Calculated volume per atom and density of crystals that contain nitrogen

The table below lists the volume per atom and density of 9 crystals that contain nitrogen, which we calculate with MACE-MPA-0 in MACE 0.3.16.

| crystal | structure | volume per atom (Å³) | density (g/cm³) |
|---|---|---|---|
| Ge2N2O | Imm2 | 14.120 | 4.45 |
| Hf3N2 | R3m | 13.891 | 13.47 |
| ScIn2BN4 | Cm | 12.812 | 5.53 |
| Ta4Ru2N3 | C2/m | 12.698 | 14.06 |
| Sc5BN6 | R32 | 12.633 | 3.50 |
| ZrSi2N4 | P2_1/m | 12.603 | 3.83 |
| ZrHf3WMoN6 | R3 | 11.542 | 11.88 |
| ScCN | C2/m | 11.228 | 3.50 |
| VFe2CoN | Pmmm | 10.730 | 7.29 |

In this table, the volume per atom does not follow the density in any clear way. Dividing the mean atomic mass (in u) by the volume per atom (in Å³) and multiplying by 1.6605 gives the density in g/cm³. The volume per atom ranges from 10.730 Å³ for VFe2CoN to 14.120 Å³ for Ge2N2O.